## Worked example: maximum atomic spin moments of crystals of space group P-6m2

The following table contains calculated values of maximum atomic spin moments for 11 crystals of space group P-6m2. The calculations were carried out in the unnamed code with PBEsol. It should be kept in mind that the mean atomic mass follows from the formula and is not a result of the calculations. Whether all of these crystals can be made is not shown by calculations of this kind, and some of them exist only on paper.

```
crystal,max. spin moment of an atom (μB),mean atomic mass (u)
MgNiO2,0.375,29
MgCuO2,0.227,30
Ti2Co2SiGe,1.079,52
Fe11Ni,0.946,56
Co9Mo,1.658,63
Ti3Fe3Sn2,1.985,69
Cr3Fe3Sn2,2.058,70
Gd2GaAu2P,6.973,135
Gd2GaAu2As,6.963,142
Gd2GaAu2Sb,6.969,150
Gd2GaAu2Bi,7.030,165
```

A larger maximum atomic spin moment mostly goes with a higher mean atomic mass in this table, but not in every case. The trend does not hold everywhere. Compared with MgCuO2, MgNiO2 has a larger maximum atomic spin moment (0.375 μB against 0.227 μB), but its mean atomic mass is lower (29 u against 30 u). The maximum atomic spin moment ranges from 0.227 μB for MgCuO2 to 7.030 μB for Gd2GaAu2Bi. If only the 4 crystals that contain gadolinium are considered, a mean maximum atomic spin moment of 6.984 μB is obtained, compared with 1.190 μB for the remaining crystals. The series Gd2GaAu2P 6.973 μB, Gd2GaAu2As 6.963 μB, Gd2GaAu2Sb 6.969 μB, Gd2GaAu2Bi 7.030 μB shows that moving one element down its group of the periodic table does not always shift the maximum atomic spin moment the same way.